# Table of mean nearest-neighbour distance, elastic constant C33 and bulk modulus for crystals that contain tellurium

Here we look at 11 crystals that contain tellurium. The table shows their mean nearest-neighbour distance, elastic constant C33 and bulk modulus. We calculated these values with r2SCAN, using VASP 6.6.1.

| crystal | structure | mean nearest-neighbour distance (Å) | C33 (GPa) | bulk modulus (GPa) |
|---|---|---|---|---|
| HgTe | P3_221 | 2.72 | 36 | 14 |
| Mg3Hg2Te5 | I-4m2 | 2.81 | 48 | 39 |
| MgCd2Te3 | I-4m2 | 2.82 | 50 | 39 |
| In3AuSb2Te2 | P-4m2 | 2.80 | 61 | 45 |
| In4GeSb2Te | I-42m | 2.72 | 63 | 43 |
| GaAgTe2 | P-4m2 | 2.69 | 65 | 47 |
| MgHg2Te2Se | P3m1 | 2.72 | 68 | 42 |
| InCuTe2 | I-42d | 2.65 | 68 | 50 |
| NbCu3Te4 | I-42m | 2.59 | 71 | 58 |
| Hg2TeSe | R3m | 2.72 | 72 | 44 |
| Cd2TeS | P4/mmm | 2.89 | 114 | 65 |

There is a tendency in the table. Crystals with a higher elastic constant C33 generally show a higher bulk modulus. It holds for most crystals, but not necessarily for all. Here is one exception. The elastic constant C33 of MgHg2Te2Se is 68 GPa, and that of In3AuSb2Te2 is 61 GPa. So MgHg2Te2Se has the higher elastic constant C33. But the bulk modulus of MgHg2Te2Se is lower: 42 GPa, compared with 45 GPa for In3AuSb2Te2. Here is one more case that does not follow the tendency. It concerns Hg2TeSe and InCuTe2. Hg2TeSe has a higher elastic constant C33 than InCuTe2 (72 GPa and 68 GPa). But Hg2TeSe has a lower bulk modulus (44 GPa and 50 GPa). The table contains 4 crystals that contain mercury. For these, the mean bulk modulus comes to 35 GPa. For all others it comes to 50 GPa. The bulk modulus is highest for Cd2TeS. Its value is 65 GPa. The bulk modulus is lowest for HgTe. Its value is 14 GPa.

Calculations like these cannot tell us whether every one of these crystals can be made. Some of them exist only on paper.